Table of mean nearest-neighbour distance and formation energy for crystals that contain zirconium

I ran TM calculations in VASP 6.6.1 for 11 crystals that contain zirconium, and the table collects the resulting mean nearest-neighbour distance and formation energy.

```
crystal,mean nearest-neighbour distance (Å),formation energy (eV/atom)
ZrHfO4 (I4_1/a),2.06,-3.5791
SrSc2ZrO6 (P4/mmm),2.14,-2.9876
ZrGeO3 (cubic perovskite),2.23,-2.1155
ZrHfTiN3 (Imm2),2.20,-1.8401
ZrTiNbN3 (Imm2),2.17,-1.5926
Zr3W2N5 (P-6m2),2.21,-1.0678
Zr4CN (Cmmm),2.28,-1.0210
Zr3C2 (R-3m),2.28,-0.8423
ZrTaSi (P4/nmm),2.73,-0.8077
ZrTa3C4 (Pm-3m),2.25,-0.7799
ZrTaCo4Si4 (Cmmm),2.33,-0.7553
```

Crystals with a larger mean nearest-neighbour distance tend to have a higher formation energy as well, though this is a tendency rather than a strict rule. The trend does not hold everywhere. ZrGeO3 has a larger mean nearest-neighbour distance than ZrTiNbN3 (2.23 Å vs. 2.17 Å), and still its formation energy (-2.1155 eV/atom) is lower than that of ZrTiNbN3 (-1.5926 eV/atom).